Using the unnamed code with PBEsol, we computed the electron mean free path at 300 K, mean nearest-neighbour distance and phonon-limited resistivity at 300 K of 13 crystals of space group I4_1/amd. The results are listed in the table. The column with the mean atomic mass was added from the formulas and was not an output of the calculations.

```
crystal  electron mean free path at 300 K (nm)  mean nearest-neighbour distance (Å)  resistivity from phonons at 300 K (μΩ cm)  mean atomic mass (u)
LaGa2                                     2.03                               2.7484                                      89.30                  92.8
Sc2N                                      2.59                               2.2035                                      74.63                  34.6
Sc2O                                      3.25                               2.1807                                      54.87                  35.3
Ti2N                                      6.54                               2.0298                                      31.47                  36.6
NbAl                                      5.88                               2.7649                                      23.98                  59.9
HfNbC2                                    6.05                               2.2565                                      21.34                  73.9
ZrTiC2                                   16.46                               2.2031                                      20.00                  40.8
ZrTaC2                                    6.23                               2.2476                                      17.95                  74.0
TiNbC2                                    7.17                               2.1671                                      16.80                  41.2
TiTaC2                                    7.06                               2.1730                                      14.88                  63.2
CuPt                                     12.08                               2.6557                                      12.50                 129.3
PtRh                                      5.94                               2.7199                                       7.61                 149.0
Si                                       12.41                               2.4877                                       5.82                  28.1
```

I found that a higher phonon-limited resistivity at 300 K usually went together with a shorter electron mean free path at 300 K. This did not hold for ZrTiC2 and PtRh. The phonon-limited resistivity at 300 K of ZrTiC2 was higher, 20.00 μΩ cm against 7.61 μΩ cm, yet its electron mean free path at 300 K was longer, 16.46 nm against 5.94 nm.